Films that contain nitrogen: electron affinity and ionisation energy

Calculations with PBE+D3(BJ) in SIESTA 5.4.2 provided the electron affinity and ionisation energy of the 6 films that contain nitrogen in the table.

```
crystal        crystal structure   film  electron affinity (eV)  ionisation energy (eV)
LuCuIN(11-20)               P3m1  7.4 Å                   2.406                   3.740
CaGeN2(110)                I-42d  3.8 Å                   2.639                   4.139
Al2PN(11-20)                 R3m  8.6 Å                   4.176                   4.873
MgSnN2(11-20)                R3m  6.8 Å                   4.637                   5.052
Sn3N4(0001)               P6_3/m  6.9 Å                   4.931                   5.170
Si3N4(0001)               P6_3/m  5.9 Å                   3.905                   6.095
```

A higher ionisation energy is mostly accompanied by a larger electron affinity in this table. Although the ionisation energy of Si3N4(0001) (6.095 eV) is higher than that of MgSnN2(11-20) (5.052 eV), the electron affinity of Si3N4(0001) (3.905 eV) is smaller than that of MgSnN2(11-20) (4.637 eV).